Calculations with PBE, performed in CP2K, yield the minimum direct gaps of the 10 crystals that contain magnesium listed below. The crystal structures had previously been relaxed with PBEsol. The mean atomic mass given in the table is not a result of the calculations but follows directly from the chemical formula.

```
crystal,structure,mean atomic mass (u),minimum direct gap (eV)
MgPbSeS,R3m,85.6,1.149
Mg3CdHgSe4S,Pm,73.4,0.722
BaMgHfTiO6,F-43m,48.4,1.566
Mg2Zn2SeS3,P3m1,44.3,1.851
MgZnCdO3,Cm,41.7,0.852
Mg2Zn3O5,R3m,32.5,1.200
Mg6ZnS7,R-3m,31.1,2.275
Mg3ZnO4,Pm-3m,25.3,3.434
Mg2Ti3O8,P6_3mc,24.6,2.889
MgH2SeO5,C2/c,20.6,3.699
```

A higher mean atomic mass goes, as a rule, with a smaller minimum direct gap. The tendency does not hold for BaMgHfTiO6 and MgZnCdO3. With a mean atomic mass of 48.4 u, BaMgHfTiO6 exceeds MgZnCdO3 (41.7 u), but the minimum direct gap of BaMgHfTiO6, 1.566 eV, is larger than that of MgZnCdO3, 0.852 eV. A further exception is Mg2Zn2SeS3, whose mean atomic mass of 44.3 u is higher than the 32.5 u of Mg2Zn3O5, while its minimum direct gap of 1.851 eV is larger than that of Mg2Zn3O5 (1.200 eV). With respect to the minimum direct gap, the extremes are MgH2SeO5 at 3.699 eV and Mg3CdHgSe4S at 0.722 eV.